## Films that contain chlorine: electron affinity, band gap and ionisation energy

I ran LDA calculations in GPAW for 14 films that contain chlorine, and the table gives the resulting electron affinity, band gap and ionisation energy.

| crystal | crystal structure | film | electron affinity (eV) | band gap (eV) | ionisation energy (eV) |
|---|---|---|---|---|---|
| KAuCl4(100) | I4/mcm | 10.6 Å | 5.70 | 1.4 | 7.1 |
| CsLiGeCl6(111) | – | 11 Å, Li at the surface | 6.09 | 1.7 | 7.8 |
| CsTl2Cl3(110) | – | 8 Å, Tl at the surface | 4.18 | 2.1 | 6.3 |
| Cs2GeCl6(111) | Fm-3m | 5.7 Å | 4.41 | 2.3 | 6.7 |
| Cs2TeCl6(111) | Fm-3m | 17.4 Å | 3.71 | 2.4 | 6.1 |
| Cs2SnCl6(111) | Fm-3m | 5.8 Å | 4.16 | 2.8 | 7.0 |
| K2ICl(11-20) | R-3m | 6.8 Å | 1.98 | 3.5 | 5.5 |
| K2BrCl(10-10) | R-3m | 6.4 Å | 1.84 | 3.6 | 5.4 |
| Cs2ICl(11-20) | R-3m | 10.0 Å | 1.68 | 3.6 | 5.3 |
| Na2BrCl(11-20) | R-3m | 4.0 Å | 2.37 | 4.1 | 6.4 |
| YClO(101) | P4/nmm | 13.2 Å | 2.26 | 4.2 | 6.4 |
| CsCl(110) | – | 8 Å, Cs at the surface | 1.22 | 4.4 | 5.6 |
| RbKCl2(110) | P4/mmm | 12.5 Å | 1.44 | 4.8 | 6.3 |
| LiCl(110) | rock salt | 12.6 Å | 1.75 | 5.0 | 6.8 |

The ionisation energy ranges from 5.3 eV for Cs2ICl(11-20) to 7.8 eV for CsLiGeCl6(111). There is a general tendency for the ionisation energy to be higher in crystals whose electron affinity is larger, with some departures. This does not hold for Cs2TeCl6(111) and LiCl(110). Although the electron affinity of Cs2TeCl6(111) is larger (3.71 eV compared with 1.75 eV), its ionisation energy is lower (6.1 eV compared with 6.8 eV).